On the mean nearest-neighbour distance, density and formation energy of crystals that contain palladium

For 15 crystals that contain palladium, the table gives the mean nearest-neighbour distance, density and formation energy as calculated with PET-OMat-S in UPET 0.3.1. The mean atomic mass requires no calculation of the crystal. It follows from the formula alone.

| crystal | mean nearest-neighbour distance (Å) | mean atomic mass (u) | density (g/cm³) | formation energy (eV/atom) |
|---|---|---|---|---|
| Zr4Pd3PtSi2Ge2 (Pm) | 2.6103 | 90.06 | 8.81 | -0.992 |
| LaPd (Cmcm) | 3.0663 | 122.66 | 7.88 | -0.824 |
| HfPdSn (half-Heusler) | 2.7541 | 134.54 | 10.42 | -0.718 |
| MgPd5P (P4/mmm) | 2.5296 | 83.91 | 9.03 | -0.598 |
| ZrNb2PdSi4 (Pm) | 2.5103 | 61.97 | 6.37 | -0.511 |
| Ni5Pd3Si8 (Cm) | 2.3331 | 52.34 | 6.56 | -0.456 |
| Mg6AuPd (P4/mmm) | 2.9757 | 56.15 | 4.91 | -0.347 |
| Pd2Ir2SiGe (P3m1) | 2.4799 | 116.33 | 12.60 | -0.333 |
| InPdSi (I4mm) | 2.7191 | 83.11 | 7.55 | -0.139 |
| In7Pd2Sn3 (P3m1) | 2.8924 | 114.39 | 7.22 | -0.137 |
| Cu3Pd (Cu3Au type) | 2.6234 | 74.26 | 9.66 | -0.107 |
| Mn3Ni2Pd (P2/m) | 2.5391 | 64.77 | 8.06 | -0.075 |
| Fe9Pd2Pt (Cmmm) | 2.6243 | 75.88 | 9.73 | 0.016 |
| PdPt (P-3m1) | 2.7655 | 150.75 | 16.15 | 0.020 |
| Fe3Pd (Cu3Au type) | 2.6343 | 68.49 | 8.80 | 0.068 |

No tendency connects the density with the formation energy among these crystals.

Calculations of this kind do not show whether all of these crystals can be made, and some of them exist only on paper.